### Crystals of space group P3m1: mean nearest-neighbour distance, density of states near the Fermi level and Fermi velocity

This table summarises the mean nearest-neighbour distance, density of states near the Fermi level and Fermi velocity of 9 crystals of space group P3m1. The values are not measured but were calculated with PBEsol in SIESTA.

| crystal | mean nearest-neighbour distance (Å) | DOS within 0.2 eV of the Fermi level (states/eV per atom) | mean Fermi velocity (×10⁵ m/s) |
|---|---|---|---|
| TiNbC | 2.139 | 1.0 | 2.65 |
| TiSnPbC | 2.268 | 0.6 | 2.76 |
| VGeSnC | 2.136 | 0.6 | 3.08 |
| ZnCuTe2 | 2.578 | 0.5 | 4.62 |
| AuPd2Sn | 2.746 | 0.5 | 5.13 |
| HgSiBi2 | 2.750 | 0.5 | 4.29 |
| HfMoPC | 2.306 | 0.4 | 3.22 |
| B2SbN | 1.791 | 0.2 | 4.25 |
| GeSn2C | 2.340 | 0.2 | 3.99 |

Crystals with a larger mean nearest-neighbour distance tend, on the whole, to have a higher Fermi velocity as well. TiSnPbC departs from this tendency. Its mean nearest-neighbour distance is larger than that of B2SbN (2.268 Å against 1.791 Å), yet its Fermi velocity is lower (2.76 ×10⁵ m/s against 4.25 ×10⁵ m/s). Of the crystals listed, HgSiBi2 has the largest mean nearest-neighbour distance, at 2.750 Å, and B2SbN the smallest mean nearest-neighbour distance, at 1.791 Å.